# Maximum zone-centre phonon frequency without LO shift and minimum optical phonon frequency of crystals of four elements

Calculations with SevenNet-l3i5 in SevenNet gave the maximum zone-centre phonon frequency without LO shift and minimum optical phonon frequency of 14 crystals of four elements. The table below shows the results. The column for mean atomic mass is taken from the formula of each crystal. It is not a calculated result.

```
crystal,"max. phonon at Γ, no LO shift (cm⁻¹)",mean atomic mass (u),min. optical phonon at Γ (cm⁻¹)
LaHfNO2 (Imma),776.61,72.68,-105.11
GdAlGa2O6 (Cm),765.78,41.97,64.77
Rb2ZnCoCl6 (P-3m1),258.71,50.79,25.76
HfSnPb2O6 (Pmm2),688.78,80.76,-55.15
NbWSi3C5 (P3m1),858.54,42.11,48.80
MgZnCdS3 (P3m1),349.72,49.71,43.93
AlIn2B3N6 (P31m),1090.93,31.09,-353.36
Zn2WGeO6 (R3),816.93,48.32,51.90
Zr3Al3PdIr2 (P-62m),309.40,93.94,68.70
HfCu2HgS4 (I-42m),364.86,79.30,42.45
HfNi3PtSi (P3m1),392.08,96.29,-54.63
TiNbPb2O6 (P4/mmm),547.11,65.12,-39.24
Ga2In3Sb3As2 (R3m),193.63,99.90,24.39
Sr2ScVO6 (I4/m),759.25,36.71,-35.27
```

The lowest maximum zone-centre phonon frequency without LO shift is found for Ga2In3Sb3As2, with 193.63 cm⁻¹. The highest is found for AlIn2B3N6, with 1090.93 cm⁻¹. Crystals with a higher maximum zone-centre phonon frequency without LO shift mostly have a lower mean atomic mass. HfSnPb2O6 goes against this tendency when set beside Rb2ZnCoCl6. Its maximum zone-centre phonon frequency without LO shift is higher (688.78 cm⁻¹ against 258.71 cm⁻¹). Its mean atomic mass is higher (80.76 u against 50.79 u). The maximum zone-centre phonon frequency without LO shift of LaHfNO2, 776.61 cm⁻¹, is higher than the 349.72 cm⁻¹ of MgZnCdS3. Even so, the mean atomic mass of LaHfNO2 is higher, at 72.68 u compared with 49.71 u for MgZnCdS3. This is also an exception. The mean maximum zone-centre phonon frequency without LO shift is 725.74 cm⁻¹ for the 6 crystals that contain oxygen. It is 477.23 cm⁻¹ for the rest. LaHfNO2 and GdAlGa2O6 have nearly the same maximum zone-centre phonon frequency without LO shift, 776.61 cm⁻¹ and 765.78 cm⁻¹. Their mean atomic mass differs clearly, at 72.68 u and 41.97 u. In the table, a negative phonon frequency stands for an imaginary frequency. An imaginary frequency means that the structure is not stable in this form.